Crystals that contain cobalt: maximum atomic spin moment and formation energy

This table holds calculated values of maximum atomic spin moment and formation energy for 6 crystals that contain cobalt. The calculations used PBE+U and were run in VASP.

```
crystal      structure  max. spin moment of an atom (μB)  formation energy (eV/atom)
FeCo3Cu3O8        R-3m                               4.3                      −1.100
MnCoPt2O6         Cmmm                               4.6                      −1.252
Cd3FeCoO6         R-3c                               4.2                      −1.337
Zn3Fe8CoO16      P-4m2                               4.3                      −1.718
LiCoCu2F7         C2/c                               2.9                      −2.161
RbCo2F5           Imma                               2.8                      −2.477
```

- The formation energy is highest for FeCo3Cu3O8 at −1.100 eV/atom and lowest for RbCo2F5 at −2.477 eV/atom.
- As the formation energy grows, the maximum atomic spin moment tends to grow with it, though not in every case.
- An exception appears between FeCo3Cu3O8 (formation energy −1.100 eV/atom, maximum atomic spin moment 4.3 μB) and MnCoPt2O6 (formation energy −1.252 eV/atom, maximum atomic spin moment 4.6 μB). The formation energy is higher for FeCo3Cu3O8, but its maximum atomic spin moment is smaller.

Calculations of this kind do not show whether all of these crystals can be made. Some exist only on paper.